Change in volume per atom, distance to the site's neighbours and substitution energy of point defects in crystals that contain phosphorus

For 17 point defects in crystals that contain phosphorus we now have change in volume per atom, distance to the site's neighbours and substitution energy, calculated at the r2SCAN level in the unnamed code. They are all in the table.

\begin{tabular}{lrrrrr}
\hline
crystal & crystal structure & defect & change in volume (\%) & mean distance to neighbours (Å) & substitution energy (eV) \\
\hline
TiZn3AgP4 & P-43m & S-doped, cell of 36 atoms & 0.1 & 2.53 & -1.840 \\
AlGa5P3N3 & P3m1 & O-doped, cell of 36 atoms & 2.2 & 2.21 & -1.675 \\
AlGa3P2N2 & Cm & O-doped, cell of 32 atoms & 0.9 & 2.11 & -1.291 \\
ZnSnP2 & I-42d & Lu-doped, cell of 40 atoms & 0.6 & 2.63 & -0.853 \\
Ru2PS2Br & P2\_1 & Se-doped, cell of 24 atoms & -1.3 & 2.48 & -0.131 \\
Ba3P4 & Fdd2 & La-doped, cell of 28 atoms & -2.0 & 3.17 & 0.024 \\
CdSiP2 & I-42d & Ni-doped, cell of 40 atoms & -2.3 & 2.27 & 0.976 \\
CdGeP2 & I-42d & N-doped, cell of 32 atoms & -3.2 & 2.15 & 1.038 \\
AlGaInP3 & P3m1 & Mg-doped, cell of 24 atoms & 1.1 & 2.50 & 1.051 \\
Nb6AsP5 & C2 & W-doped, cell of 60 atoms & -0.4 & 2.52 & 1.244 \\
In3AgP2Te2 & P-4m2 & Pb-doped, cell of 32 atoms & 1.3 & 2.86 & 1.261 \\
In3As2P & Pmm2 & Ge-doped, cell of 24 atoms & 1.0 & 2.61 & 1.458 \\
GaP & zinc blende & Co-doped, cell of 54 atoms & -0.6 & 2.26 & 1.612 \\
Al4Ga3P7 & R3m & Cd-doped, cell of 42 atoms & 1.0 & 2.52 & 1.715 \\
MgGeP2 & I-42d & Au-doped, cell of 40 atoms & -0.8 & 2.45 & 1.904 \\
Al7As5P2 & R3m & Sn-doped, cell of 42 atoms & 1.4 & 2.61 & 2.848 \\
Ca4P2O & I4/mmm & N-doped, cell of 35 atoms & 0.7 & 2.26 & 5.201 \\
\hline
\end{tabular}

Sorting by change in volume per atom leaves the substitution energy column without any clear trend.

We treat the defects as neutral and give their energies for exchange of atoms with the pure elements.